Results for crystals that contain phosphorus: Debye temperature and volume per atom

Below you find the Debye temperature and volume per atom for 11 crystals that contain phosphorus. The numbers are calculated values. We used PBE+D3 in CP2K.

| crystal | elastic Debye temperature (K) | volume per atom (Å³) |
|---|---|---|
| P2Se3 (R-3m) | 275 | 21.14 |
| GaP (zinc blende) | 424 | 20.55 |
| Al2AsP (R3m) | 453 | 21.87 |
| AlInP2 (R3m) | 375 | 23.19 |
| AlInAsP (P3m1) | 323 | 24.52 |
| NaLaPI (P4/mmm) | 264 | 29.43 |
| In2SbP (P-4m2) | 225 | 30.83 |
| Al3SbAsP (P3m1) | 376 | 24.31 |
| Ga4Sb3P (P-43m) | 282 | 27.25 |
| Al5GaAsPN4 (P3) | 622 | 13.86 |
| Ga4SbP3 (P-43m) | 364 | 22.72 |

Crystals with a higher Debye temperature tend to have a smaller volume per atom. Take Al3SbAsP and P2Se3. The Debye temperature of Al3SbAsP is higher, 376 K against 275 K. But its volume per atom is larger, 24.31 Å³ against 21.14 Å³.

Al5GaAsPN4 has the highest Debye temperature in the table, at 622 K. In2SbP has the lowest Debye temperature, at 225 K. Among the crystals that contain arsenic, 4 in all, the mean Debye temperature is 444 K. Among the others it is 316 K.

Some of these crystals exist only on paper. Calculations of this kind cannot show which of them can be made.